The table lists the distance to the site's neighbours, change in volume per atom and substitution energy of 19 magnesium-doped crystals, calculated with MACE-MPA-0 in MACE.

| crystal | crystal structure | defect | mean distance to neighbours (Å) | change in volume (%) | substitution energy (eV) |
|---|---|---|---|---|---|
| Zr5Pb3 | P6_3/mcm | Mg-doped, cell of 32 atoms | 3.127 | -0.58 | 1.1 |
| AlAg6Bi | Pmm2 | Mg-doped, cell of 32 atoms | 2.993 | 0.63 | -0.5 |
| Ti3Al | P6_3/mmc | Mg-doped, −2.25% biaxial strain in the (0001) plane, cell of 24 atoms | 2.845 | 0.28 | 0.9 |
| Ga | Cmce | Mg-doped, cell of 32 atoms | 2.838 | 0.51 | 0.0 |
| AgInTe2 | R3m | Mg-doped, cell of 28 atoms | 2.823 | 1.21 | -1.2 |
| Si5Sn3 | P3m1 | Mg-doped, cell of 32 atoms | 2.694 | 1.34 | 0.8 |
| Al3GaSbAs2P | Pm | Mg-doped, cell of 32 atoms | 2.627 | 1.05 | 0.3 |
| Fe | bcc | Mg-doped, cell of 32 atoms | 2.560 | 0.91 | 0.9 |
| Mn2Al | I4/mmm | Mg-doped, cell of 27 atoms | 2.558 | 3.33 | 1.7 |
| AlCuSiSe4 | Ama2 | Mg-doped, cell of 42 atoms | 2.548 | 2.08 | -1.5 |
| GaAlP2 | P3m1 | Mg-doped, cell of 36 atoms | 2.498 | 1.13 | 0.4 |
| LuY2ScO6 | P3m1 | Mg-doped, cell of 40 atoms | 2.476 | 0.06 | 3.4 |
| MnZnS2 | Cm | Mg-doped, cell of 32 atoms | 2.459 | 1.06 | -1.3 |
| ScGaN2 | R-3m | Mg-doped, cell of 28 atoms | 2.226 | 0.55 | -1.8 |
| ScTi3N4 | Pm-3m | Mg-doped, cell of 32 atoms | 2.189 | 0.41 | 1.4 |
| LaAl2BiO6 | R32 | Mg-doped, cell of 40 atoms | 2.171 | -1.29 | -2.6 |
| AlAgO2 | R-3m | Mg-doped, cell of 28 atoms | 2.087 | 1.79 | 2.1 |
| In2Ge2O7 | Fd-3m | Mg-doped, cell of 44 atoms | 2.071 | -0.69 | -1.6 |
| GaAl3N4 | Pm | Mg-doped, cell of 32 atoms | 2.061 | 0.75 | 1.8 |

The substitution energy and the change in volume per atom appear unrelated across these crystals. The values of substitution energy span from 3.4 eV for Mg-doped LuY2ScO6 down to -2.6 eV for Mg-doped LaAl2BiO6. All defects are neutral. Their energies refer to atoms exchanged with the pure elements.